### Computed densities of states near the Fermi level of selected crystals that contain bismuth

Using PBEsol in Quantum ESPRESSO 7.5, I worked out the densities of states near the Fermi level for 15 crystals that contain bismuth, and these calculated values make up the table below. The geometries come from an earlier relaxation with PBE. The mean atomic mass was not calculated but simply worked out from each formula.

| crystal | DOS within 0.2 eV of the Fermi level (states/eV per atom) | mean atomic mass (u) |
|---|---|---|
| Sr2NbBiO6 (P4/mmm) | 0.127 | 57 |
| Ga2BiAs (R3m) | 0.138 | 106 |
| NbPb2BiO6 (P4/mmm) | 0.190 | 81 |
| BiSbO4 (P-4m2) | 0.266 | 66 |
| BiVO4 (P-4m2) | 0.295 | 54 |
| Ti2RuBiO6 (R3) | 0.350 | 50 |
| NaBi (P4/mmm) | 0.382 | 116 |
| MnFeBi2O6 (R3) | 0.386 | 62 |
| GaBi3Br3 (Pm-3m) | 0.437 | 134 |
| Fe2RuBiO6 (R3) | 0.532 | 52 |
| NaRu2BiO6 (P4mm) | 0.569 | 53 |
| TiBiO3 (R3m) | 0.652 | 61 |
| FeRuBi2O6 (R3) | 0.657 | 67 |
| RuBiO3 (R3c) | 0.705 | 72 |
| CaFeCoBi2 (I-4m2) | 0.883 | 115 |

For these crystals, the mean atomic mass and the density of states near the Fermi level seem to vary independently of each other. With nearly equal mean atomic mass, 116 u for NaBi and 115 u for CaFeCoBi2, the two crystals still have a clearly different density of states near the Fermi level, 0.382 states/eV per atom and 0.883 states/eV per atom.